### Table of outward shift of the neighbours and maximum shift of a host atom for point defects in crystals that contain phosphorus

VASP 6.6.1 was used to calculate the outward shift of the neighbours and maximum shift of a host atom of 8 point defects in crystals that contain phosphorus with PBEsol, and the results were entered in the table.

| crystal | crystal structure | defect | mean outward shift of neighbours (Å) | max. shift of a host atom (Å) |
|---|---|---|---|---|
| AlIn5P6 | P-4m2 | In-on-P antisite (site 3 of 3), cell of 24 atoms | 0.19 | 0.2 |
| GaIn4P5 | R3m | Ga-on-P antisite (site 2 of 5), cell of 30 atoms | 0.05 | 0.1 |
| In5As4P | R3m | P-on-In antisite (site 3 of 5), cell of 30 atoms | -0.12 | 0.1 |
| AlGa5P6 | Pm | Ga vacancy (site 4 of 5), cell of 23 atoms | -0.12 | 0.2 |
| In3Sb2P | Imm2 | P vacancy, cell of 29 atoms | -0.21 | 0.5 |
| Bi4P2Te5Se | P3m1 | Te vacancy (site 2 of 5), cell of 35 atoms | -0.21 | 0.2 |
| Al3As2P | P3m1 | As vacancy (site 1 of 2), cell of 53 atoms | -0.28 | 0.3 |
| Al3Ga2Sb4P | R3m | Sb vacancy (next to 1 Al and 3 Ga), cell of 29 atoms | -0.57 | 0.8 |

No crystal in the table exceeded the In-on-P antisite in AlIn5P6 in outward shift of the neighbours, which came to 0.19 Å, and none fell below the Sb vacancy in Al3Ga2Sb4P, at -0.57 Å. A larger maximum shift of a host atom mostly went together with a smaller outward shift of the neighbours. Not every crystal followed this tendency. The In-on-P antisite in AlIn5P6, with a maximum shift of a host atom of 0.2 Å, had a larger maximum shift of a host atom than the P-on-In antisite in In5As4P (0.1 Å), yet its outward shift of the neighbours of 0.19 Å was larger than the -0.12 Å of the P-on-In antisite in In5As4P. Divided into the 4 crystals that contain indium and the remaining ones, the table gave mean values of outward shift of the neighbours of -0.02 Å and -0.29 Å.